Maximum shift of a host atom and defect formation energy of point defects in crystals that contain gallium

Below are the maximum shift of a host atom and defect formation energy for 15 point defects in crystals that contain gallium. I computed every value with SevenNet-0 in SevenNet.

| crystal | crystal structure | defect | max. shift of a host atom (Å) | defect formation energy (eV) |
|---|---|---|---|---|
| ScGaInN3 | P3m1 | Ga interstitial, cell of 25 atoms | 0.203 | 3.40 |
| LiGaS2 | Pna2_1 | S vacancy (site 1 of 2), cell of 31 atoms | 0.536 | 2.59 |
| GaInAsP | R3m | Ga vacancy, cell of 27 atoms | 0.327 | 2.24 |
| Ga8Se5S3 | – | S vacancy (site 1 of 3), sheet, cell of 31 atoms | 0.314 | 2.05 |
| Ti2GaC | P6_3/mmc | Ga vacancy, cell of 31 atoms | 0.029 | 1.94 |
| Al3Ga2Sb5 | Imm2 | Al-on-Sb antisite (next to 4 Al), cell of 30 atoms | 0.096 | 1.51 |
| Ga4InSb5 | R3m | Ga vacancy (site 3 of 4), cell of 29 atoms | 0.379 | 1.34 |
| Ga2InAs3 | Pm | As-on-Ga antisite (site 1 of 4), cell of 24 atoms | 0.082 | 1.24 |
| Ga3B2As5 | R3m | B interstitial, cell of 31 atoms | 0.726 | 0.97 |
| GaInO3 | R3c | In-on-Ga antisite, cell of 40 atoms | 0.154 | 0.82 |
| GaInSbP | P222_1 | In-on-Sb antisite, cell of 32 atoms | 0.176 | 0.75 |
| GaIn3S6 | R3 | In interstitial, cell of 31 atoms | 0.524 | 0.32 |
| Ga2AsP | R3m | As-on-P antisite, cell of 28 atoms | 0.069 | 0.16 |
| Al5Ga2As5P2 | R3m | P-on-As antisite (site 4 of 5), cell of 42 atoms | 0.082 | −0.28 |
| TiGa | P4/mmm | O interstitial, cell of 33 atoms | 0.270 | −3.02 |

Of all rows, the B interstitial in Ga3B2As5 shows the largest maximum shift of a host atom, at 0.726 Å. The smallest maximum shift of a host atom belongs to the Ga vacancy in Ti2GaC, at 0.029 Å. There is no clear trend linking the defect formation energy to the maximum shift of a host atom across these rows. Taking only the 3 crystals that contain sulfur, I get a mean maximum shift of a host atom of 0.458 Å. The others give 0.216 Å. All defects are neutral, and the energies are for atoms exchanged with the pure elements.